# Table of band gaps for crystals that contain niobium

We calculated the band gaps of 7 crystals that contain niobium with HSE06@PBE. The runs were done in GPAW. The table shows the results. The structures come from an earlier relaxation with r2SCAN+D3(BJ). The mean atomic mass comes from the formula, not from the calculations.

| crystal | structure | band gap (eV) | mean atomic mass (u) |
|---|---|---|---|
| NbI2O | C2 | 1.6 | 90.68 |
| NbSeSBr2 | C2/m | 1.8 | 72.75 |
| Nb2SeS3Br4 | Cm | 2.0 | 68.06 |
| NbS2Cl2 | C2/m | 2.3 | 45.59 |
| NbS2Br2 | P-1 | 2.4 | 63.37 |
| NbCl3O | P4_2/mnm | 4.0 | 43.05 |
| NbCl3O | P-42_1m | 4.5 | 43.05 |

Crystals with a higher mean atomic mass mostly have a smaller band gap. Compare NbS2Br2 and NbS2Cl2. NbS2Br2 has a higher mean atomic mass, 63.37 u against 45.59 u. Yet its band gap is larger, 2.4 eV against 2.3 eV.

The band gap ranges from 1.6 eV for NbI2O to 4.5 eV for NbCl3O (P-42_1m). Split the table into the 3 crystals that contain chlorine and the rest. The mean band gap is 3.6 eV for the first group and 1.9 eV for the second.